# Crystals that contain barium: elastic constant C33, Young's modulus, band gap and bulk modulus

The table below lists the elastic constant C33, Young's modulus, band gap and bulk modulus of 18 crystals that contain barium, all calculated with PBEsol in the unnamed code.

\begin{tabular}{lrrrrr}
\hline
crystal & structure & C33 (GPa) & Young's modulus (GPa) & band gap (eV) & bulk modulus (GPa) \\
\hline
Ba4Zr3SnO12 & P4/mmm & 316 & 243 & 2.851 & 160 \\
BaHfAs2 & R-3m & 133 & 101 & 0.000 & 70 \\
Ba2Mn2As2O & P6\_3/mmc & 83 & 80 & 0.000 & 55 \\
Ba4CaO5 & I4/m & 132 & 101 & 2.037 & 78 \\
Ba3Y2O6 & I4/mmm & 138 & 96 & 2.683 & 92 \\
BaAs & P-6m2 & 53 & 43 & 0.161 & 36 \\
BaF2 & P-62m & 105 & 70 & 6.355 & 69 \\
Ba2TaSbO6 & P4/mmm & 205 & 168 & 0.000 & 130 \\
BaBi & P-6m2 & 54 & 35 & 0.000 & 28 \\
BaNbS3 & P6\_3/mmc & 159 & 42 & 0.000 & 56 \\
BaMgGa & P4/nmm & 34 & 39 & 0.000 & 26 \\
Ba3ZrSn2O9 & P-3m1 & 276 & 238 & 2.825 & 156 \\
BaCu2S2 & I4/mmm & 126 & 91 & 0.356 & 78 \\
Ba3In2Cl2O5 & I4/mmm & 89 & 88 & 1.653 & 73 \\
Ba2Ag2SbP & P-6m2 & 61 & 73 & 0.000 & 51 \\
Ba2SiGeN4 & I-4 & 130 & 134 & 2.379 & 125 \\
Ba5Ta2Nb2O15 & P-3m1 & 189 & 164 & 3.188 & 125 \\
Ba3Ta2O8 & R-3m & 188 & 69 & 4.517 & 75 \\
\hline
\end{tabular}

The elastic constant C33 spans from 34 GPa for BaMgGa up to 316 GPa for Ba4Zr3SnO12. On the whole, a higher bulk modulus goes along with a higher elastic constant C33 in this set. This does not hold for BaCu2S2 and BaNbS3: the bulk modulus of BaCu2S2 is higher (78 GPa compared with 56 GPa), but its elastic constant C33 is lower, 126 GPa against 159 GPa. The mean elastic constant C33 is 180 GPa over the 9 crystals that contain oxygen and 95 GPa over the others.

Whether all of these crystals can actually be made is not something these calculations can answer, and some have so far existed only on paper.